Listed below are the electron affinity, minimum direct gap and mean nearest-neighbour distance of 7 sheets that contain zinc. None of the values is taken from experiment: each was calculated with rev-vdW-DF2, with VASP used for the runs.

| crystal | form | electron affinity (eV) | minimum direct gap (eV) | mean nearest-neighbour distance (Å) |
|---|---|---|---|---|
| TiZnAs2S8 | 2 layers | 5.774 | 0.309 | 2.23 |
| ZnPtO2 | 2 layers | 5.206 | 0.848 | 2.06 |
| ZnBi2Te4 | single layer | 4.660 | 0.996 | 2.99 |
| MgZnI4 | 2 layers | 4.447 | 2.166 | 2.88 |
| ZnPS3 | 2 layers | 4.172 | 2.432 | 2.15 |
| ZnCl2 | 4 layers | 3.809 | 4.145 | 2.47 |
| Zn3CdCl8 | single layer | 3.783 | 4.185 | 2.50 |

If the table is arranged by electron affinity, the values of minimum direct gap are found to run in exactly the opposite order. Of the crystals listed, TiZnAs2S8 has the largest electron affinity (5.774 eV), while Zn3CdCl8 has the smallest electron affinity (3.783 eV).